Here are calculated minimum direct gaps for 8 crystals that contain silicon. The calculations were done with PBE0 in VASP. Structure relaxation was done earlier with r2SCAN, and I kept those structures here. The mean atomic mass column comes from the chemical formula alone.

```
crystal           minimum direct gap (eV)  mean atomic mass (u)
CuSiAsS (R3m)                        1.98                  49.7
CuSiPS (R3m)                         2.52                  38.7
CuSiSbS (R3m)                        2.38                  61.4
HfSi2GeO8 (P-1)                      5.45                  36.3
CuSiBiS (R3m)                        1.81                  83.2
HfTiSi2O8 (P2)                       5.15                  34.2
TiSi2GeO8 (P3m1)                     7.04                  25.4
TiSiO4 (F-43m)                       6.77                  23.3
```

The largest minimum direct gap in the table belongs to TiSi2GeO8 (7.04 eV), the smallest to CuSiBiS (1.81 eV). Crystals with a higher mean atomic mass mostly have a smaller minimum direct gap, though not in every case.

One exception is CuSiSbS: its mean atomic mass is higher than that of CuSiAsS (61.4 u against 49.7 u), yet its minimum direct gap is larger (2.38 eV against 1.98 eV). Of the entries, 4 contain sulfur. Their mean minimum direct gap is 2.17 eV, while the other crystals come to 6.10 eV. Down the group there is no simple trend in minimum direct gap: CuSiPS 2.52 eV, CuSiAsS 1.98 eV, CuSiSbS 2.38 eV, CuSiBiS 1.81 eV.